**Crystals that contain nickel: calculated volume per atom, elastic constant C12 and Young's modulus**

Here are the volume per atom, elastic constant C12 and Young's modulus I got for 15 crystals that contain nickel. All values were calculated in UPET with PET-OMat-S.

```
crystal          structure  volume per atom (Å³)  C12 (GPa)  Young's modulus (GPa)
Co8NiRu               P3m1                  11.2      128.0                 246.75
La2NiSiO6           P4/mmm                  11.3       98.8                 236.25
Ni7W                 Fm-3m                  11.4      180.5                 244.99
CdNiO2                R-3m                  11.4      114.5                 170.06
Mg2FeNi4RhC2        I4/mmm                  11.4      157.0                 212.71
Co2Ni2Pt              R-3m                  12.1      134.2                 258.31
NiPtF6                 R-3                  12.8        6.2                  65.82
CoNi2Pt2               R3m                  13.0      153.5                 247.49
NiPd                P4/mmm                  13.2      106.9                 175.29
NiPt                P4/mmm                  13.3      141.0                 224.64
NiAg                  R-3m                  14.2       99.5                 134.13
YNi3            Cu3Au type                  14.2       91.8                 142.39
NiPd3           Cu3Au type                  14.3      139.1                 145.81
Ti2Ni         antifluorite                  16.6       96.9                  30.56
Zr6ZnNi               Pm-3                  20.3       58.2                  68.76
```

Crystals with a higher elastic constant C12 mostly had a higher Young's modulus as well. NiPd3 and La2NiSiO6 did not fit this. The elastic constant C12 of NiPd3 was higher (139.1 GPa against 98.8 GPa), but its Young's modulus was lower, 145.81 GPa against 236.25 GPa. Mg2FeNi4RhC2 and Co8NiRu broke the trend as well: Mg2FeNi4RhC2 had the higher elastic constant C12 (157.0 GPa against 128.0 GPa), yet its Young's modulus was lower than that of Co8NiRu (212.71 GPa against 246.75 GPa). For the 3 crystals that contain cobalt, the Young's modulus averaged 250.85 GPa, compared with 154.28 GPa for the remaining ones.